**Calculated densities of states near the Fermi level for a set of crystals that contain aluminium**

Listed below are 12 crystals that contain aluminium together with their densities of states near the Fermi level. These quantities were computed with PBE+D3(BJ), and the calculations were run in Quantum ESPRESSO. The column for mean atomic mass is derived from the composition of each crystal rather than from the calculations.

```
crystal    structure  DOS within 0.2 eV of the Fermi level (states/eV per atom)  mean atomic mass (u)
AlCuH4          Cmmm                                                      0.020                 15.76
AlB3Sb4         Imm2                                                      0.278                 68.31
Al2B2SbN3       Pmm2                                                      0.119                 29.92
GaAlP2         P-3m1                                                      0.306                 39.66
Al2SbP          R-3m                                                      0.368                 51.67
Al2CuS4          R3m                                                      0.240                 35.11
Al2Te2Se        R-3m                                                      0.281                 77.63
AlB3Sb4        P-6m2                                                      0.320                 68.31
Al4SnC2          R3m                                                      0.221                 35.81
AlP3N4         P-6m2                                                      0.258                 21.99
BaAlGe         P-6m2                                                      0.540                 78.98
AlB3P2N2        P3m1                                                      0.158                 18.67
```

Of all the entries, BaAlGe shows the highest density of states near the Fermi level (0.540 states/eV per atom), while AlCuH4 shows the lowest density of states near the Fermi level (0.020 states/eV per atom). The table shows a tendency for the mean atomic mass to increase along with the density of states near the Fermi level, such that crystals with a higher density of states near the Fermi level mostly have a higher mean atomic mass. A counterexample is provided by Al2SbP and Al2Te2Se. With a density of states near the Fermi level of 0.368 states/eV per atom, Al2SbP exceeds the 0.281 states/eV per atom of Al2Te2Se in this respect, yet its mean atomic mass is lower: 51.67 u, as opposed to 77.63 u for Al2Te2Se. In the comparison of GaAlP2 with AlB3Sb4 (Imm2), the expected relation is again not observed: GaAlP2 shows the higher density of states near the Fermi level (0.306 states/eV per atom versus 0.278 states/eV per atom), and yet its mean atomic mass of 39.66 u is lower than the value of 68.31 u for AlB3Sb4 (Imm2).